Below are the work function and density of states near the Fermi level of 7 films with (11-20) faces. The values are results of r2SCAN calculations carried out with VASP 6.6.1. Structural relaxation had been carried out beforehand with PBE.

| crystal | crystal structure | film | work function (eV) | DOS within 0.2 eV of the Fermi level (states/eV per atom) |
|---|---|---|---|---|
| Ti(11-20) | P6/mmm | 4.6 Å | 3.8 | 2.29 |
| Re(11-20) | hcp | 5.5 Å | 4.7 | 0.89 |
| In4CoAu(11-20) | R-3m | 4.5 Å | 4.1 | 0.66 |
| GeSn(11-20) | NiAs type | 6.2 Å | 4.5 | 0.61 |
| Ca2N(11-20) | R-3m | 5.4 Å | 2.4 | 0.58 |
| WSiC2(11-20) | R3m | 4.7 Å | 4.6 | 0.43 |
| CuAuSnBi(11-20) | P3m1 | 8.9 Å | 4.5 | 0.42 |

Ti(11-20) has the highest density of states near the Fermi level (2.29 states/eV per atom) and CuAuSnBi(11-20) the lowest (0.42 states/eV per atom). The values show no clear connection between density of states near the Fermi level and work function.